## Computed defect formation energy, outward shift of the neighbours and maximum shift of a host atom for point defects in crystals that contain calcium

The table below holds the defect formation energy, outward shift of the neighbours and maximum shift of a host atom of 8 point defects in crystals that contain calcium, obtained from r2SCAN calculations performed in VASP.

```json
[
  {"crystal": "CaZn2P2", "crystal structure": "P-3m1", "defect": "Ca-on-Zn antisite, cell of 30 atoms", "defect formation energy (eV)": -0.23, "mean outward shift of neighbours (Å)": 0.181, "max. shift of a host atom (Å)": 0.19},
  {"crystal": "CaCo2P2", "crystal structure": "I4/mmm", "defect": "P-on-Co antisite, cell of 25 atoms", "defect formation energy (eV)": 3.29, "mean outward shift of neighbours (Å)": 0.176, "max. shift of a host atom (Å)": 0.18},
  {"crystal": "SrCaTi2O6", "crystal structure": "I-42m", "defect": "O vacancy (site 2 of 2), cell of 39 atoms", "defect formation energy (eV)": 5.96, "mean outward shift of neighbours (Å)": 0.084, "max. shift of a host atom (Å)": 0.10},
  {"crystal": "CaLi2ZrAs4", "crystal structure": "P4mm", "defect": "As-on-Li antisite, cell of 32 atoms", "defect formation energy (eV)": 1.60, "mean outward shift of neighbours (Å)": 0.051, "max. shift of a host atom (Å)": 0.15},
  {"crystal": "CaRh2B2", "crystal structure": "Fddd", "defect": "B vacancy, cell of 29 atoms", "defect formation energy (eV)": 1.74, "mean outward shift of neighbours (Å)": -0.021, "max. shift of a host atom (Å)": 0.09},
  {"crystal": "CaSi2", "crystal structure": "R-3m", "defect": "Ca vacancy, cell of 23 atoms", "defect formation energy (eV)": 1.43, "mean outward shift of neighbours (Å)": -0.021, "max. shift of a host atom (Å)": 0.10},
  {"crystal": "Ca3LaSi8", "crystal structure": "P-4m2", "defect": "Si vacancy (site 1 of 4), cell of 23 atoms", "defect formation energy (eV)": 0.58, "mean outward shift of neighbours (Å)": -0.071, "max. shift of a host atom (Å)": 0.11},
  {"crystal": "KCaCO3F", "crystal structure": "P-6m2", "defect": "O vacancy, cell of 27 atoms", "defect formation energy (eV)": 4.76, "mean outward shift of neighbours (Å)": -0.224, "max. shift of a host atom (Å)": 0.22}
]
```

Across these crystals, the defect formation energy does not follow the outward shift of the neighbours in any evident way. The Ca-on-Zn antisite in CaZn2P2 has the largest outward shift of the neighbours in the table at 0.181 Å, while the O vacancy in KCaCO3F has the smallest at -0.224 Å. All defects are neutral, and their energies refer to atoms exchanged with the pure elements.